Table of point defects in crystals that contain oxygen with outward shift of the neighbours, defect formation energy and maximum shift of a host atom

Here we collect outward shift of the neighbours, defect formation energy and maximum shift of a host atom of 9 point defects in crystals that contain oxygen, each value calculated with SevenNet-0+D3(BJ) using SevenNet.

| crystal | crystal structure | defect | mean outward shift of neighbours (Å) | defect formation energy (eV) | max. shift of a host atom (Å) |
|---|---|---|---|---|---|
| Nb2O5 | C2/c | O vacancy (next to 3 Nb), cell of 27 atoms | 0.17 | 5.005 | 0.340 |
| La4Ti3O12 | R-3 | La vacancy (6-fold site), cell of 37 atoms | 0.12 | 12.818 | 0.281 |
| AlInO3 | R32 | In vacancy, cell of 39 atoms | 0.11 | 7.074 | 0.477 |
| Si3GeO8 | Cmmm | Ge-on-Si antisite (site 2 of 2), cell of 24 atoms | 0.07 | 3.276 | 0.085 |
| SrBi2O6 | P-31m | O vacancy, cell of 26 atoms | 0.06 | 1.720 | 0.267 |
| Sr2Ta2O7 | Fd-3m | O vacancy (next to 4 Sr), cell of 43 atoms | 0.06 | 4.765 | 0.079 |
| HfSnO4 | Cm | Hf-on-Sn antisite (site 2 of 2), cell of 36 atoms | 0.00 | -5.723 | 0.036 |
| La4Y2O9 | C2/m | O vacancy (site 5 of 5), cell of 29 atoms | 0.00 | 6.368 | 0.192 |
| SrHfO3 | Pnma | O vacancy (site 1 of 2), cell of 39 atoms | -0.03 | 7.909 | 0.148 |

The outward shift of the neighbours spans from -0.03 Å for the O vacancy in SrHfO3 to 0.17 Å for the O vacancy in Nb2O5. We see a general tendency for a larger outward shift of the neighbours to go with a larger maximum shift of a host atom. The Ge-on-Si antisite in Si3GeO8 and the O vacancy in La4Y2O9 do not fit the tendency. With the larger outward shift of the neighbours (0.07 Å against 0.00 Å), the Ge-on-Si antisite in Si3GeO8 still has the smaller maximum shift of a host atom (0.085 Å against 0.192 Å). The comparison of the O vacancy in Sr2Ta2O7 with the O vacancy in SrHfO3 yields a further exception. Here the O vacancy in Sr2Ta2O7 shows the larger outward shift of the neighbours, 0.06 Å against -0.03 Å for the O vacancy in SrHfO3, and still its maximum shift of a host atom is smaller, namely 0.079 Å rather than 0.148 Å.

The defects are neutral, and their energies refer to atoms exchanged with the pure elements.